This memo covers 8 films with (010) faces. Their electron affinity and minimum direct gap come from HSEsol calculations run in VASP and are given in the table that follows. The structures used here were first relaxed with PBE. The tabulated values were then calculated on those fixed structures.

| crystal | crystal structure | film | electron affinity (eV) | minimum direct gap (eV) |
|---|---|---|---|---|
| KYC4(010) | C2/m | 9.7 Å | 2.771 | 3.556 |
| CsPbI3(010) | Pnma | 4.9 Å | 2.856 | 3.815 |
| SiGeSn(010) | Cm | 4.2 Å, H-capped | 2.904 | 2.658 |
| Li4SiGeS6(010) | Cm | 5.9 Å | 3.059 | 3.571 |
| SiGe(010) | Cm | 7.9 Å, H-capped | 3.271 | 1.805 |
| Al3InSb2P2(010) | Cm | 4.2 Å | 3.526 | 2.458 |
| Li2ScBiS4(010) | C2/m | 9.5 Å | 3.829 | 2.048 |
| ZnHg2Te3(010) | Imm2 | 13.8 Å | 4.406 | 1.127 |

In most rows, a larger minimum direct gap is paired with a smaller electron affinity. Treat this as a tendency, not a rule. A counterexample: CsPbI3(010) (minimum direct gap 3.815 eV, electron affinity 2.856 eV) and KYC4(010) (minimum direct gap 3.556 eV, electron affinity 2.771 eV). The minimum direct gap of CsPbI3(010) is larger, yet its electron affinity is larger.